**Point defects in crystals that contain tin: change in volume per atom and distance to the site's neighbours**

We run UPET 0.3.1 with PET-OMat-S on 10 point defects in crystals that contain tin and report their calculated change in volume per atom and distance to the site's neighbours in the table.

\begin{tabular}{lrrrr}
\hline
crystal & crystal structure & defect & change in volume (\%) & mean distance to neighbours (Å) \\
\hline
TiSnS4 & Imma & Bi-doped, cell of 36 atoms & 2.01 & 2.7612 \\
Al4SnO8 & C2/m & 25\% Pb & 14.41 & 2.3806 \\
HfSn3O8 & Cmmm & Sb-doped, cell of 24 atoms & 0.52 & 2.0653 \\
HfNiSn & half-Heusler & In-doped, cell of 24 atoms & 0.24 & 2.6648 \\
ScAuSn & half-Heusler & Sb-doped, cell of 24 atoms & 0.27 & 2.8635 \\
SnPb4S5 & Immm & 12.5\% Li & -3.56 & 2.8842 \\
SnP & rock salt & Bi-doped, cell of 32 atoms & 1.09 & 2.8652 \\
Si3SnC4 & P3m1 & Al-doped, cell of 32 atoms & -2.15 & 1.9853 \\
Si3Sn3N8 & C2 & Ga-doped, cell of 28 atoms & 2.04 & 1.9954 \\
Si3Ge4Sn & P3m1 & Ga-doped, cell of 32 atoms & -1.69 & 2.4443 \\
\hline
\end{tabular}

We find no clear link between the change in volume per atom and the distance to the site's neighbours in this set. The distance to the site's neighbours ranges from 1.9853 Å for Al-doped Si3SnC4 to 2.8842 Å for SnPb4S5 with 12.5% Li.

Bi-doped TiSnS4 and Ga-doped Si3Sn3N8 have nearly the same change in volume per atom (2.01 % and 2.04 %) but clearly different values of the distance to the site's neighbours (2.7612 Å and 1.9954 Å). Averaged over the 3 crystals that contain silicon, the distance to the site's neighbours comes to 2.1417 Å, against 2.6407 Å for the rest.